## Overview of band gap and mean nearest-neighbour distance in crystals of space group P3m1 that contain sulfur

The values of band gap and mean nearest-neighbour distance shown here for 15 crystals of space group P3m1 that contain sulfur come from r2SCAN calculations carried out in VASP. No calculation is needed for the mean atomic mass, which is fixed by the chemical formula.

| crystal | band gap (eV) | mean nearest-neighbour distance (Å) | mean atomic mass (u) |
|---|---|---|---|
| AlAgS2 | 2.317 | 2.409 | 50 |
| BeCd2SeS2 | 1.411 | 2.346 | 63 |
| Hg6TeSe3S2 | 0.000 | 2.641 | 136 |
| Cd3HgS4 | 0.938 | 2.551 | 83 |
| Zn5CdS6 | 2.133 | 2.344 | 53 |
| Cd5HgSe2S4 | 0.753 | 2.570 | 87 |
| Cd8Te3Se4S | 0.823 | 2.657 | 102 |
| MgHg7Se2S6 | 0.000 | 2.560 | 111 |
| Zn3CdSeS3 | 1.976 | 2.363 | 60 |
| Hg3SeS2 | 0.000 | 2.587 | 124 |
| Zn2Hg2TeS3 | 0.000 | 2.468 | 94 |
| ZnS | 2.728 | 2.332 | 49 |
| MgBeHgS3 | 1.680 | 2.289 | 55 |
| Hg4SeS3 | 0.000 | 2.586 | 122 |
| Zn2HgSeS2 | 0.463 | 2.400 | 79 |

In this set, MgBeHgS3 has the smallest mean nearest-neighbour distance, at 2.289 Å, and Cd8Te3Se4S the largest mean nearest-neighbour distance, at 2.657 Å. The mean nearest-neighbour distance and the mean atomic mass go roughly together in this table, in that a larger mean nearest-neighbour distance usually comes with a higher mean atomic mass. One exception is AlAgS2 against BeCd2SeS2: AlAgS2 has the larger mean nearest-neighbour distance (2.409 Å against 2.346 Å), yet its mean atomic mass is lower, at 50 u compared with 63 u.